Computed work function, mean nearest-neighbour distance and band gap for films with (110) faces

Below are 6 films with (110) faces. The work function, mean nearest-neighbour distance and band gap shown for them are PBE+D3 results from CP2K.

```
crystal         crystal structure                     film  work function (eV)  mean nearest-neighbour distance (Å)  band gap (eV)
CdO(110)                rock salt                   10.0 Å               4.862                                 2.31          0.000
Mg2ZnHgO4(110)                  –   8 Å, Hg at the surface               3.844                                 2.11          0.000
LuSe(110)               rock salt                    4.0 Å               2.984                                 2.74          0.000
Ca(110)                         –  14 Å, Ca at the surface               2.585                                 3.86          0.000
Sr2Ca5(110)                     –  14 Å, Sr at the surface               2.398                                 3.85          0.000
Ba2Ca5(110)                     –  14 Å, Ba at the surface               2.138                                 3.85          0.000
```

- The mean nearest-neighbour distance and the work function tend to go opposite ways. A larger mean nearest-neighbour distance usually comes with a smaller work function. There can be exceptions.
- Ca(110) and Ba2Ca5(110) break the pattern. The mean nearest-neighbour distance of Ca(110) is larger: 3.86 Å against 3.85 Å. But its work function is larger: 2.585 eV against 2.138 eV.
- In the table, Ca(110) has the largest mean nearest-neighbour distance. That value is 3.86 Å. At the other end sits Mg2ZnHgO4(110), with 2.11 Å.